Calculated density and mean nearest-neighbour distance, crystals that contain gallium

This entry records the density and mean nearest-neighbour distance of 13 crystals that contain gallium. The values came from PBE+D3 calculations run in CP2K 2026.2. Mean atomic mass was not a result of the runs. It was worked out from each formula. These calculations did not show whether all of these crystals can be made. Some of them exist only on paper.

| crystal | density (g/cm³) | mean nearest-neighbour distance (Å) | mean atomic mass (u) |
|---|---|---|---|
| NaGaH4O4 (P2/m) | 2.91 | 1.211 | 16.1 |
| GaCuCl4 (Cmmm) | 3.62 | 2.409 | 45.8 |
| LiGaSeS (P2/m) | 4.38 | 2.560 | 46.9 |
| AlGa2As3 (Imm2) | 4.65 | 2.468 | 65.2 |
| CaGaSnH (P3m1) | 4.69 | 2.163 | 57.4 |
| AlGa2SbAs2 (Cm) | 4.78 | 2.507 | 73.0 |
| GaBAs2 (P3m1) | 5.18 | 2.217 | 57.6 |
| Ga3Sb2As (Imm2) | 5.31 | 2.554 | 87.9 |
| Ga3InSb2As2 (Cmm2) | 5.32 | 2.585 | 89.7 |
| Ga6InSb5As2 (R3m) | 5.32 | 2.617 | 92.3 |
| Ga2InSbAs2 (Cm) | 5.33 | 2.543 | 87.6 |
| LuGa2InO6 (P-3m1) | 7.21 | 2.015 | 52.5 |
| GaAuTe2 (R-3m) | 8.90 | 2.897 | 130.5 |

- In most cases, a crystal with a higher mean atomic mass also showed a higher density.
- One case ran the other way: AlGa2SbAs2, with the higher mean atomic mass (73.0 u against 52.5 u for LuGa2InO6), had a density of 4.78 g/cm³, lower than the 7.21 g/cm³ of LuGa2InO6.
- The volume per atom of AlGa2SbAs2 was 25.4 Å³, that of LuGa2InO6 12.1 Å³. This larger volume outweighed the heavier atoms of AlGa2SbAs2, so AlGa2SbAs2 came out less dense. Density being mean atomic mass over volume per atom, nothing else was needed to explain it.
- GaAuTe2 came out with the highest density (8.90 g/cm³), while NaGaH4O4 had the lowest density (2.91 g/cm³).